8 crystals that contain tin, density, mean nearest-neighbour distance and formation energy. All values calculated with SevenNet-0+D3(BJ) in SevenNet.

```
crystal           density (g/cm³)  mean nearest-neighbour distance (Å)  formation energy (eV/atom)
HfSnSe2S2 (Pm)              6.238                                 2.59                      -1.003
K8Si3SnO12 (Pm)             3.278                                 2.07                      -2.195
SnSiO4 (P6_3mc)             2.570                                 1.67                      -2.025
Sn3PbO8 (Cmmm)              7.438                                 2.09                      -1.564
Si2GeSnO8 (Cmm2)            5.550                                 1.82                      -2.186
ZrSnPb2O6 (Cm)              8.292                                 2.12                      -2.030
GeSn2Se6 (C2/m)             5.852                                 2.64                      -0.360
SnO2 (R32)                  3.187                                 1.95                      -1.292
```

In most cases, the larger the mean nearest-neighbour distance, the higher the density. The tendency does not hold for GeSn2Se6 and Sn3PbO8. Although the mean nearest-neighbour distance of GeSn2Se6 (2.64 Å) is larger than that of Sn3PbO8 (2.09 Å), its density (5.852 g/cm³) is lower than that of Sn3PbO8 (7.438 g/cm³).

Mean nearest-neighbour distance: maximum 2.64 Å (GeSn2Se6), minimum 1.67 Å (SnSiO4). For K8Si3SnO12 and Sn3PbO8, mean nearest-neighbour distance is almost the same (2.07 Å, 2.09 Å), while density is clearly not (3.278 g/cm³, 7.438 g/cm³). Synthesizability is not addressed here. Some of the crystals are known only on paper.